## Calculated density, mean nearest-neighbour distance and minimum direct gap of crystals that contain zinc

For 18 crystals that contain zinc I computed the density, mean nearest-neighbour distance and minimum direct gap with PBEsol+D3(BJ). The calculations were carried out in GPAW, and the table summarizes the results. I obtained the mean atomic mass from the chemical formula alone, not from the calculations.

```
crystal        structure  density (g/cm³)  mean nearest-neighbour distance (Å)  mean atomic mass (u)  minimum direct gap (eV)
ZnO            rock salt              7.1                                2.118                    41                     2.48
ZnCdHgTe3           P3m1              6.8                                2.683                   127                     0.24
Zn3HgSe4            P3m1              6.4                                2.439                    89                     0.30
ZnTe         zinc blende              6.0                                2.592                    96                     1.44
ZnCd3TeSe3          P3m1              5.9                                2.557                    96                     0.58
ZnO             wurtzite              5.8                                1.958                    41                     0.72
ZnSnO2              I4mm              5.8                                2.077                    54                     1.34
ZnCdSe2             P3m1              5.7                                2.465                    84                     0.73
Zn4TeSe3            P3m1              5.7                                2.435                    78                     0.59
ZnSe            wurtzite              5.5                                2.414                    72                     1.42
ZnSe         zinc blende              5.5                                2.415                    72                     1.37
Zn4TeSe2S           P3m1              5.4                                2.394                    72                     0.44
Zn3HgS4             P3m1              5.4                                2.320                    66                     0.91
ZnSnP2             I-42d              4.7                                2.376                    62                     0.95
MgZnO2             P-6m2              4.6                                1.994                    30                     2.00
MgZnF4              Cmmm              4.1                                1.991                    28                     4.87
ZnGa2S4            P-42m              4.0                                2.297                    48                     2.09
LiZnP       half-Heusler              3.9                                2.426                    34                     1.84
```

The calculated minimum direct gap is smallest for ZnCdHgTe3, with 0.24 eV, and largest for MgZnF4, with 4.87 eV. The mean atomic mass and the minimum direct gap broadly run against each other in this table. A higher mean atomic mass usually comes with a smaller minimum direct gap.

This does not hold for ZnTe and ZnO (wurtzite). Although ZnTe has the higher mean atomic mass (96 u against 41 u), its minimum direct gap (1.44 eV) is larger than that of ZnO (wurtzite) (0.72 eV). Splitting the table, the 3 crystals that contain mercury average 0.48 eV in minimum direct gap, while the others average 1.52 eV.